Here we have 10 crystals of three elements, and the table gives their density of states near the Fermi level, volume per atom and density as we calculate them with optB88-vdW in VASP. We don't compute the mean atomic mass. It follows directly from the chemical formula.

```
crystal,structure,mean atomic mass (u),DOS within 0.2 eV of the Fermi level (states/eV per atom),volume per atom (Å³),density (g/cm³)
TaWN2,P4/mmm,98.20,0.56,10.6,15.383
Lu2TlAg,Heusler,165.55,0.70,23.9,11.480
In3Ni2Au,Cmmm,109.80,0.52,19.3,9.442
LiPd2Sn,Heusler,84.62,0.41,16.0,8.806
TiAlRu2,Heusler,69.25,0.89,14.1,8.180
NbBiCl,P3m1,112.45,0.60,23.8,7.843
Cu3TeC,Pmmm,66.05,0.69,15.7,6.994
ZnAgSi,P-6m2,67.11,0.23,17.3,6.452
SrNiO2,P4/mmm,44.58,0.64,13.0,5.699
Co2NiSi6,P-3m1,38.34,0.24,13.0,4.883
```

Density and mean atomic mass tend to move together here: a higher density usually comes with a higher mean atomic mass. Not every pair follows it. TaWN2 has a density of 15.383 g/cm³ and NbBiCl one of 7.843 g/cm³, but the mean atomic mass of TaWN2 is 98.20 u, which is lower than the 112.45 u of NbBiCl.

NbBiCl has the heavier atoms, yet it is the less dense of the two. The reason is that its atoms take up more room, 23.8 Å³ per atom against 10.6 Å³ for TaWN2. Density is mean atomic mass over volume per atom, so the extra volume outweighs the extra mass. Group the 3 crystals that contain nickel together, and their mean density comes to 6.675 g/cm³. The rest come to 9.305 g/cm³. If we scan the density column, TaWN2 comes out on top and Co2NiSi6 ends up at the bottom.